Calculations with PET-OMat-S in UPET 0.3.1 supplied the substitution energy, change in volume per atom and distance to the site's neighbours for the 12 point defects in crystals that contain magnesium listed here.

\begin{tabular}{lrrrrr}
\hline
crystal & crystal structure & defect & substitution energy (eV) & change in volume (\%) & mean distance to neighbours (Å) \\
\hline
MgZn4Se4S & R3m & B-doped, cell of 30 atoms & 3.42 & -2.19 & 2.0498 \\
MgGeN2 & P3m1 & In-doped, cell of 36 atoms & 1.16 & 1.87 & 2.0631 \\
MgTa2O6 & P4\_2/mnm & Sn-doped, cell of 36 atoms & 6.08 & 0.93 & 2.0783 \\
MgZnO2 & P4/mmm & Cu-doped, cell of 32 atoms & 5.05 & 0.21 & 2.1721 \\
MgHfAl2O6 & Imm2 & Bi-doped, cell of 40 atoms & 5.01 & 2.90 & 2.3796 \\
MgHgSe2 & R3m & P-doped, cell of 28 atoms & 1.95 & -0.52 & 2.4839 \\
MgSe & zinc blende & Ti-doped, cell of 54 atoms & 1.55 & 0.00 & 2.5651 \\
MgTe & NiAs type & Se-doped, cell of 48 atoms & -0.60 & -0.82 & 2.8650 \\
KNaMg2F6 & P4/mmm & Rb-doped, cell of 40 atoms & 0.22 & 0.83 & 2.8979 \\
Li2MgBi & P4/mmm & Pb-doped, cell of 32 atoms & 0.48 & -0.23 & 3.1005 \\
Mg4PbAs2P2 & P4/mmm & Ge-doped, cell of 36 atoms & 0.23 & 0.04 & 3.1606 \\
Mg4AlSb & R-3m & Pb-doped, cell of 24 atoms & 0.32 & 1.86 & 3.1930 \\
\hline
\end{tabular}

No consistent connection between change in volume per atom and substitution energy can be read from these values. The largest change in volume per atom in the table belongs to Bi-doped MgHfAl2O6 (2.90 %), the smallest to B-doped MgZn4Se4S (-2.19 %).

These energies describe neutral defects, where atoms are exchanged with the pure elements.